**The calculated band gap, effective hole mass and effective electron mass of a set of crystals of four elements**

Using PBE+rVV10L in VASP 6.6.1, we calculated the band gap, effective hole mass and effective electron mass of 10 crystals of four elements, and the results are collected in the table below. The crystal structures had already been relaxed with PBEsol before these calculations were made. The mean atomic mass is given by the formula of each crystal, not by the calculations.

\begin{tabular}{lrrrrr}
\hline
crystal & structure & band gap (eV) & hole mass (mₑ) & mean atomic mass (u) & electron mass (mₑ) \\
\hline
ScGa2InO6 & P-3m1 & 2.2 & 2.3 & 39.5 & 0.298 \\
NaLiI2O6 & Pc & 2.2 & 1.6 & 38.0 & 0.826 \\
MgInS2I & P2/m & 1.0 & 0.5 & 66.0 & 0.183 \\
ScNbPb2O6 & Fm-3m & 2.6 & 0.5 & 64.8 & 0.270 \\
Zn2GaCuS4 & I-42m & 1.3 & 0.4 & 49.0 & 0.159 \\
BeCdSeS & R3m & 1.1 & 0.3 & 58.1 & 0.160 \\
MgCd5Se3S3 & P3m1 & 0.7 & 0.3 & 76.6 & 0.105 \\
BeCd5Se3S3 & P3m1 & 0.6 & 0.3 & 75.3 & 0.107 \\
ZnCd5Se3S3 & P3m1 & 0.6 & 0.3 & 80.0 & 0.087 \\
MgZn3Cd4Te8 & I-4m2 & 1.0 & 0.2 & 105.7 & 0.082 \\
\hline
\end{tabular}

Where the effective electron mass is larger, the effective hole mass is usually larger as well. The trend is not without exceptions. The effective electron mass of NaLiI2O6 is larger than that of ScGa2InO6, 0.826 mₑ compared with 0.298 mₑ, but the effective hole mass of NaLiI2O6 is smaller: 1.6 mₑ against 2.3 mₑ. The effective hole mass spans the range from 0.2 mₑ for MgZn3Cd4Te8 to 2.3 mₑ for ScGa2InO6. A mean effective hole mass of 1.5 mₑ for the 3 crystals that contain oxygen compares with 0.3 mₑ for all the others.